**Maximum atomic spin moments of crystals that contain zinc**

I calculated the maximum atomic spin moments of 9 crystals that contain zinc with r2SCAN in VASP, and the table below lists the results. All geometries come from an earlier relaxation with PBE+U. The mean atomic mass is not a result of the calculations. It follows from the formula.

```
crystal,structure,mean atomic mass (u),max. spin moment of an atom (μB)
Cs3ZnNi2F9,P6_3/mmc,50.2,1.8
ZnCrF5,C2/c,30.3,2.9
LiVZnF6,P4_2nm,26.4,1.9
Zn2FeBiO6,Cmc2_1,49.2,3.9
Zn4FeRhO7,P6_3/mmc,40.9,4.1
KZnFeF6,Imma,30.5,4.3
Zn7Fe2CoO10,P1,39.4,3.7
ZnCr3CdO8,P6_3mc,35.5,2.3
Zn3FeO4,Pmn2_1,39.5,3.6
```

KZnFeF6 has the largest maximum atomic spin moment in the table (4.3 μB), and Cs3ZnNi2F9 has the smallest maximum atomic spin moment (1.8 μB). There is no clear trend linking the mean atomic mass to the maximum atomic spin moment across these rows. ZnCrF5 and KZnFeF6 have nearly the same mean atomic mass (30.3 u and 30.5 u), but clearly different maximum atomic spin moments (2.9 μB and 4.3 μB).